Calculations with PBEsol in CP2K were made for 17 crystals that contain oxygen, and the band gap, density and mean nearest-neighbour distance obtained from them are listed below. The mean atomic mass was not a result of the calculations. It followed directly from the formula.

```
crystal             band gap (eV)  density (g/cm³)  mean atomic mass (u)  mean nearest-neighbour distance (Å)
TiSiGe2N4O2 (P1)             2.58              3.6                 30.92                                1.750
TiO2 (P4_2/nmc)              2.39              4.5                 26.62                                1.894
CdTeO4 (Pmn2_1)              0.97              5.6                 50.67                                1.934
Ti3TaO8 (Pmmm)               0.00              5.8                 37.71                                1.970
MgZnO2 (Cm)                  1.65              4.2                 30.42                                1.981
MgTi4O8 (R-3m)               0.00              3.9                 26.44                                1.999
La2TaNbO8 (P2)               3.47              6.9                 56.64                                2.000
NbO2 (Pa-3)                  0.00              6.5                 41.63                                2.061
Ba2SrTi3O9 (P3m1)            2.13              5.7                 43.32                                2.065
ZnIn2O4 (spinel)             1.07              6.6                 51.29                                2.079
Ti2Pb3O7 (I4/mmm)            1.34              8.5                 69.11                                2.142
ZrHf2O6 (Immm)               3.57              9.5                 60.47                                2.169
La5AlO9 (R3)                 3.84              6.1                 57.70                                2.178
Ba2TiNbO6 (P4/mmm)           0.00              6.4                 51.14                                2.182
KLiBi2O6 (R32)               0.23              6.5                 56.00                                2.188
NaLuO2 (R-3m)                3.58              7.3                 57.49                                2.294
LuBi2BrO4 (P4/mmm)           0.97              8.9                 92.10                                2.421
```

Where the mean atomic mass was higher, the mean nearest-neighbour distance was mostly larger too. This did not hold for Ti2Pb3O7 and KLiBi2O6. The mean atomic mass of Ti2Pb3O7 was higher (69.11 u against 56.00 u), while its mean nearest-neighbour distance was smaller (2.142 Å against 2.188 Å). The band gaps from PBEsol were expected to lie below measured ones, as is usual for this method.